Listed below are 15 films that contain oxygen with their mean nearest-neighbour distance and surface energy, calculated in MACE at the MACE-MPA-0 level.

```
crystal	crystal structure	film	mean nearest-neighbour distance (Å)	surface energy (J/m²)
SiO2(0001)	P3_221	9.2 Å	1.599	2.20
ScTaO4(001)	P2_1	10.3 Å	1.993	1.55
GeSnO4(100)	Cmmm	16.3 Å	1.931	0.99
ZrHfO4(010)	Cmmm	10.4 Å	2.049	0.92
MgZnO2(010)	Pmc2_1	5.7 Å	1.901	0.89
In2CO(11-20)	P3m1	7.4 Å	2.139	0.89
SnO2(100)	I4/m	5.3 Å	2.062	0.82
ZnO(10-10)	wurtzite	5.7 Å	1.909	0.81
Ag3O4(010)	P2_1/c	9.3 Å	2.034	0.74
SrCu2O3(100)	Cmmm	9.8 Å	2.007	0.72
TiSiO4(100)	Cmmm	9.5 Å	1.790	0.71
Ta2O5(010)	Pmmn	6.6 Å	1.935	0.70
HfTiO4(100)	Pmma	7.8 Å	1.930	0.69
ZnSnO3(0001)	R-3	14.0 Å	2.021	0.47
BaAu2PbO4(010)	C2/m	3.8 Å	2.099	0.30
```

No consistent trend connects the surface energy with the mean nearest-neighbour distance here. Of all entries, In2CO(11-20) has the largest mean nearest-neighbour distance (2.139 Å) and SiO2(0001) the smallest mean nearest-neighbour distance (1.599 Å).